## Point defects in crystals that contain tellurium and their calculated maximum shift of a host atom and defect formation energy

The table lists the maximum shift of a host atom and defect formation energy of 9 point defects in crystals that contain tellurium, as calculated with PBE+D3(BJ) in VASP.

| crystal | crystal structure | defect | max. shift of a host atom (Å) | defect formation energy (eV) |
|---|---|---|---|---|
| BiSb3Te4Se2 | Cm | Bi-on-Sb antisite (site 2 of 3), cell of 30 atoms | 0.08 | -0.26 |
| TeSe5 | C2 | H interstitial, cell of 37 atoms | 0.48 | 0.98 |
| Sb4Te5Se | Cm | Te vacancy (site 4 of 5), cell of 29 atoms | 0.51 | 1.49 |
| LaGaTe3 | P3m1 | Te-on-Ga antisite, cell of 35 atoms | 0.40 | 1.60 |
| WMoTeS3 | P3m1 | Te vacancy (site 2 of 2), cell of 35 atoms | 0.10 | 1.61 |
| IrTe2 | CdI2 type | Te vacancy, cell of 26 atoms | 0.06 | 2.39 |
| TiPtTe2Se2 | Pm | Se vacancy (next to 1 Pt and 2 Ti), cell of 23 atoms | 0.22 | 2.48 |
| W2MoTeS5 | Cm | S interstitial, cell of 28 atoms | 1.57 | 2.71 |
| WMoTeSe3 | P3m1 | Se vacancy (site 2 of 6), cell of 35 atoms | 0.16 | 3.17 |

The defect formation energy ranges from -0.26 eV for the Bi-on-Sb antisite in BiSb3Te4Se2 to 3.17 eV for the Se vacancy in WMoTeSe3. There is no clear tendency linking the maximum shift of a host atom to the defect formation energy here. The mean defect formation energy is 2.50 eV for the 3 crystals that contain molybdenum and 1.45 eV for the others.

All defects considered are neutral. Their energies are given for atoms exchanged with the pure elements.